### Table of band gaps: crystals that contain potassium

For 9 crystals that contain potassium, band gaps were calculated with r2SCAN in VASP, and the table gives the results. The structures used here had been relaxed with PBE. Unlike the other columns, mean atomic mass is taken from the formula, not calculated.

| crystal | structure | mean atomic mass (u) | band gap (eV) |
|---|---|---|---|
| KLaHf2Se6 | P4/mmm | 101 | 0.461 |
| KZr2BiSe6 | P4/mmm | 90 | 0.000 |
| KBiO2 | R-3m | 70 | 1.203 |
| K4HgP2 | R-3m | 60 | 1.228 |
| KAs4BrO6 | P6/mmm | 43 | 3.278 |
| K2Sr2Si2O7 | P-3 | 32 | 3.717 |
| KSi3P3 | Pnma | 31 | 1.236 |
| K2Si2Ge2O7 | P-3m1 | 30 | 3.954 |
| KLiSO4 | P6_3 | 20 | 5.936 |

Broadly, band gap falls as mean atomic mass rises. The tendency fails for KLaHf2Se6 and KZr2BiSe6: mean atomic mass 101 u against 90 u, band gap 0.461 eV against 0.000 eV. The crystal with the higher mean atomic mass, KLaHf2Se6, has the larger band gap.